# Crystals that contain oxygen: maximum zone-centre phonon frequency without LO shift, Young's modulus, density and band gap

In this section we compare 15 crystals that contain oxygen. With r2SCAN in the unnamed code, we calculate their maximum zone-centre phonon frequency without LO shift, Young's modulus, density and band gap, which the table lists.

| crystal | max. phonon at Γ, no LO shift (cm⁻¹) | Young's modulus (GPa) | density (g/cm³) | band gap (eV) |
|---|---|---|---|---|
| HfCd2O4 (Pbam) | 655.6 | 135.07 | 8.575 | 2.02 |
| OsO3 (ReO3 type) | 750.9 | 328.71 | 7.627 | 0.00 |
| Sr2HfPbO6 (Fm-3m) | 818.2 | 206.16 | 7.530 | 3.25 |
| SnO2 (Pbcn) | 743.6 | 238.13 | 7.032 | 2.07 |
| HfTiO4 (I4_1md) | 813.0 | 281.43 | 7.000 | 2.78 |
| K3Ta2NbO9 (P4/mmm) | 835.6 | 325.69 | 6.230 | 2.01 |
| CaWO4 (I4_1/a) | 925.3 | 100.29 | 6.135 | 4.60 |
| SrCeO3 (P3m1) | 518.4 | 90.61 | 5.970 | 2.22 |
| ZrO2 (P2_1/c) | 747.7 | 237.40 | 5.778 | 4.16 |
| MgZnSn4O10 (Amm2) | 752.6 | 164.26 | 5.775 | 2.06 |
| Mn2ZnO6 (P-31m) | 653.3 | 163.13 | 5.196 | 0.00 |
| MgZnO2 (P-4m2) | 541.2 | 123.83 | 4.281 | 2.52 |
| Rb3As5O9 (P31m) | 853.1 | 18.93 | 3.634 | 3.57 |
| Si2GeSnO8 (C2) | 1100.7 | 46.96 | 3.439 | 4.15 |
| AlPO4 (I-4) | 1117.2 | 50.59 | 2.196 | 6.50 |

The density and the Young's modulus mostly rise together: a higher density usually comes with a higher Young's modulus. HfCd2O4 does not follow this trend. Its density is higher than that of K3Ta2NbO9 (8.575 g/cm³ against 6.230 g/cm³), but its Young's modulus is lower (135.07 GPa against 325.69 GPa). We find a further exception in CaWO4 and MgZnSn4O10. Although CaWO4 has the higher density (6.135 g/cm³ for CaWO4, 5.775 g/cm³ for MgZnSn4O10), its Young's modulus of 100.29 GPa is lower than the 164.26 GPa of MgZnSn4O10. With a density of 6.230 g/cm³ for K3Ta2NbO9 and 6.135 g/cm³ for CaWO4, the two crystals are almost equal in this respect, yet the Young's modulus is 325.69 GPa for K3Ta2NbO9 and 100.29 GPa for CaWO4. The highest Young's modulus we find is that of OsO3, 328.71 GPa, and the lowest Young's modulus is that of Rb3As5O9, 18.93 GPa.